Crystals of space group Fm-3m, calculated volume per atom, density and minimum direct gap

The table holds volume per atom, density and minimum direct gap for 10 crystals of space group Fm-3m. The values come from BLYP calculations run in SIESTA.

| crystal | volume per atom (Å³) | density (g/cm³) | minimum direct gap (eV) |
|---|---|---|---|
| Ba2LuNbO6 | 15.6 | 6.78 | 2.850 |
| Ba2ZrTiO6 | 14.5 | 5.83 | 2.220 |
| Ba2LaNbO6 | 17.3 | 5.77 | 2.932 |
| Ba2YNbO6 | 16.0 | 5.74 | 2.847 |
| Ba2ScNbO6 | 14.8 | 5.72 | 2.559 |
| Cs3ScCl6 | 38.6 | 2.83 | 3.971 |
| Mg2FeH6 | 7.5 | 2.71 | 1.966 |
| K2SiF6 | 15.0 | 2.71 | 7.282 |
| Rb3ScCl6 | 35.3 | 2.42 | 3.930 |
| K3ScCl6 | 32.7 | 1.90 | 3.875 |

Minimum direct gap ranges from 1.966 eV for Mg2FeH6 to 7.282 eV for K2SiF6. As a rule, a larger volume per atom goes with a larger minimum direct gap, though not in every case. Compare Ba2LaNbO6 with K2SiF6: volume per atom 17.3 Å³ against 15.0 Å³, minimum direct gap 2.932 eV against 7.282 eV. The volume per atom of Ba2LaNbO6 is larger, yet its minimum direct gap is smaller.